The table lists the band gap, shear modulus and longitudinal speed of sound of 15 crystals of space group Cm, as calculated with PBEsol in the unnamed code.

| crystal | band gap (eV) | shear modulus (GPa) | longitudinal speed of sound (km/s) |
|---|---|---|---|
| Sn4Se5S3 | 0.255 | 23 | 3.58 |
| Zn2AlAgSeS3 | 1.607 | 27 | 4.97 |
| CdAg2SnTe3S | 0.000 | 14 | 3.33 |
| Si4GeSn2C5 | 0.000 | 93 | 7.50 |
| CdAg2PbTeS3 | 0.000 | 12 | 3.40 |
| VMoSiGe3 | 0.000 | 137 | 6.80 |
| Sc2Ge2Te4Se | 0.465 | 29 | 3.82 |
| MgCdSeS | 1.502 | 16 | 4.29 |
| Zr4Si3Ge5 | 0.000 | 89 | 6.10 |
| Zr4SiGe7 | 0.000 | 83 | 5.71 |
| ZrHf3Si8 | 0.000 | 101 | 6.09 |
| AlGaInSb3 | 0.269 | 27 | 4.03 |
| B6PN5 | 1.045 | 295 | 14.45 |
| Al4GaInN6 | 2.297 | 101 | 8.35 |
| Mg2CdHg3S6 | 0.541 | 16 | 3.86 |

For the 3 crystals that contain aluminium, the mean band gap amounts to 1.391 eV. For all others it is 0.317 eV. In the present data, the longitudinal speed of sound and the band gap are not related in any evident way. The ability to make all of these crystals is not demonstrated by such calculations, and some of them are known only on paper.